For 8 crystals of two elements, we calculated the linear thermal expansion coefficient at 300 K, maximum zone-centre phonon frequency without LO shift, transverse speed of sound and estimated Vickers hardness with PET-OMAD-S in UPET, and the results are gathered in the table below.

```
crystal,linear thermal expansion at 300 K (×10⁻⁶/K),"max. phonon at Γ, no LO shift (cm⁻¹)",transverse speed of sound (km/s),estimated Vickers hardness (GPa)
SiSn (P-6m2),5.2,423.0,2.555,4
SnC (zinc blende),4.3,554.0,3.429,12
GaN (zinc blende),4.1,530.3,4.049,15
Si3Ge (R3m),3.4,487.7,3.896,7
AlN (P4_2/mnm),3.2,793.6,5.429,14
Si7Ge (P-4m2),2.4,496.5,4.235,7
SiC (P6_3mc),2.3,910.5,7.394,27
Si5Ge (P3m1),2.2,494.7,4.106,7
```

There is a general tendency for the linear thermal expansion coefficient at 300 K to be smaller in crystals whose transverse speed of sound is higher. An exception appears with AlN and Si5Ge. The linear thermal expansion coefficient at 300 K of AlN is larger (3.2 ×10⁻⁶/K, against 2.2 ×10⁻⁶/K for Si5Ge), even though AlN has the higher transverse speed of sound (5.429 km/s, against 4.106 km/s). The 3 crystals that contain germanium have a mean linear thermal expansion coefficient at 300 K of 2.7 ×10⁻⁶/K, while the others have a mean of 3.8 ×10⁻⁶/K.